### Results for indium-doped crystals: substitution energy, change in volume per atom and distance to the site's neighbours

The values in this table come from PET-OMAD-S calculations in UPET and cover the substitution energy, change in volume per atom and distance to the site's neighbours of 11 indium-doped crystals.

```
crystal     crystal structure                                                              defect  substitution energy (eV)  change in volume (%)  mean distance to neighbours (Å)
MoN                  P6_3/mmc                                          In-doped, cell of 32 atoms                     3.030                   1.8                             2.32
Ga2BP3                     Pm                                          In-doped, cell of 24 atoms                     1.167                   2.5                             2.43
ZnCu2SiSe4                I-4                                          In-doped, cell of 32 atoms                     0.896                   2.0                             2.61
Ta3Al5                 P4/mmm                                          In-doped, cell of 32 atoms                     0.873                   1.2                             2.89
La3Si2                 P4/mbm                                          In-doped, cell of 30 atoms                     0.625                   1.6                             2.64
GeSn2C                    R3m                                          In-doped, cell of 28 atoms                    -0.136                  -0.4                             2.35
CaCuO2                 P4/mmm                                          In-doped, cell of 32 atoms                    -0.336                   2.9                             2.04
LaZn                CsCl type                                          In-doped, cell of 32 atoms                    -0.354                   1.2                             3.28
Ti2Ag                  I4/mmm                                          In-doped, cell of 27 atoms                    -0.376                   1.0                             2.92
La2Mg17              P6_3/mmc                                          In-doped, cell of 38 atoms                    -0.659                  -0.4                             3.22
Na2LiSbO4               P-6m2  In-doped, −1% biaxial strain in the (0001) plane, cell of 32 atoms                    -0.843                   3.2                             2.06
```

- In-doped CaCuO2 marks the lower end of the distance to the site's neighbours values with 2.04 Å, and In-doped LaZn the upper end with 3.28 Å.
- Where the change in volume per atom is larger, the distance to the site's neighbours is mostly smaller.
- Counter to this tendency, the distance to the site's neighbours of In-doped Ta3Al5 (2.89 Å) is larger than that of In-doped GeSn2C (2.35 Å), even though the change in volume per atom of In-doped Ta3Al5 is larger (1.2 % vs -0.4 %).
- For the 3 crystals that contain lanthanum, the mean distance to the site's neighbours comes to 3.05 Å. The remaining crystals average 2.45 Å.

The defects are neutral, and their energies refer to atoms exchanged with the pure elements.